## Computed values for lead-doped crystals: density of states near the Fermi level, distance to the site's neighbours and change in volume per atom

We look at 11 lead-doped crystals in this table. The columns hold the density of states near the Fermi level, distance to the site's neighbours and change in volume per atom. Every value was calculated with VASP 6.6.1 using PBEsol.

```
crystal     crystal structure                                                              defect  DOS within 0.4 eV of the Fermi level (states/eV per atom)  mean distance to neighbours (Å)  change in volume (%)
KInSn            half-Heusler                                          Pb-doped, cell of 24 atoms                                                       0.17                            3.230                  1.65
Hf2Ta3NbC6               P2/m                                          Pb-doped, cell of 24 atoms                                                       0.27                            2.382                  3.36
Mg2ZnAuSn2                R3m                                          Pb-doped, cell of 24 atoms                                                       0.29                            2.858                  2.78
Cu2Sb                  P4/nmm                                          Pb-doped, cell of 24 atoms                                                       0.29                            2.809                  0.78
Na3In2Ag                Fd-3m                                          Pb-doped, cell of 24 atoms                                                       0.34                            3.202                  1.25
Al4Ni3Pt                 Cmmm                                          Pb-doped, cell of 32 atoms                                                       0.35                            2.838                  3.16
NiSi2                fluorite                                          Pb-doped, cell of 48 atoms                                                       0.38                            2.702                  5.00
Al                   P6_3/mmc  Pb-doped, +2% biaxial strain in the (0001) plane, cell of 36 atoms                                                       0.41                            2.986                  2.12
AlCoAg                   P3m1                                          Pb-doped, cell of 27 atoms                                                       0.78                            2.914                  3.11
Zr2Ag                  I4/mmm                                          Pb-doped, cell of 27 atoms                                                       0.86                            3.114                  1.40
Ti3Sn                P6_3/mmc                                          Pb-doped, cell of 24 atoms                                                       1.21                            2.945                  0.55
```

In this set, Pb-doped Ti3Sn has the highest density of states near the Fermi level: 1.21 states/eV per atom. Pb-doped KInSn lies at the other end, with 0.17 states/eV per atom. In this table, knowing the density of states near the Fermi level of a crystal tells you little about its change in volume per atom. The two are not clearly linked.